Calculated values: minimum direct gap and formation energy of crystals of three elements

For 10 crystals of three elements I calculated minimum direct gap and formation energy with PBEsol. The runs were done in VASP 6.6.1, and the results are in the table.

\begin{tabular}{lrrr}
\hline
crystal & structure & minimum direct gap (eV) & formation energy (eV/atom) \\
\hline
Pb4TeSe3 & C2/m & 0.3 & -0.438 \\
TaNb3N4 & Cm & 0.6 & -1.346 \\
Al2Ga3As5 & Cm & 0.9 & -0.359 \\
CsInTe3 & P2\_1/c & 1.1 & -0.532 \\
Li4SnO4 & I4/m & 1.7 & -1.787 \\
Zn7SeS6 & Imm2 & 1.8 & -0.790 \\
Zr3SiO8 & Cmmm & 2.5 & -3.222 \\
KHgF3 & cubic perovskite & 3.0 & -1.928 \\
Al3InO6 & C2/m & 3.3 & -2.653 \\
Rb3I2Br & P4/mmm & 3.5 & -1.684 \\
\hline
\end{tabular}

Of all entries, Al2Ga3As5 has the highest formation energy, at -0.359 eV/atom. Zr3SiO8 has the lowest, at -3.222 eV/atom. Sorting by formation energy roughly reverses the order by minimum direct gap, with a higher formation energy usually meaning a smaller minimum direct gap.

Rb3I2Br and Zr3SiO8 do not fit the tendency. The formation energy of Rb3I2Br is higher (-1.684 eV/atom against -3.222 eV/atom), while its minimum direct gap is larger (3.5 eV against 2.5 eV). The 3 crystals that contain oxygen have a mean formation energy of -2.554 eV/atom, the rest a mean of -1.011 eV/atom.